The table below lists the lattice parameter c and lattice parameter b of 8 crystals of space group Pnc2. All values were calculated with PBE in GPAW.

<table>
<tr><th>crystal</th><th>c (Å)</th><th>b (Å)</th></tr>
<tr><td>HfSnO4</td><td>5.774</td><td>4.8969</td></tr>
<tr><td>SiGeO4</td><td>5.254</td><td>4.2538</td></tr>
<tr><td>WSiO4</td><td>5.152</td><td>4.2828</td></tr>
<tr><td>HfTiO4</td><td>5.733</td><td>4.7890</td></tr>
<tr><td>SnSiO4</td><td>5.515</td><td>4.5186</td></tr>
<tr><td>HfGeO4</td><td>5.478</td><td>4.8141</td></tr>
<tr><td>GeSnO4</td><td>5.610</td><td>4.6037</td></tr>
<tr><td>TiGeO4</td><td>5.443</td><td>4.5184</td></tr>
</table>

The lattice parameter b and the lattice parameter c mostly move in the same direction. A crystal with a larger lattice parameter b usually also has a larger lattice parameter c. One exception: HfGeO4 has a larger lattice parameter b than GeSnO4 (4.8141 Å against 4.6037 Å), while the lattice parameter c of HfGeO4 is smaller (5.478 Å against 5.610 Å).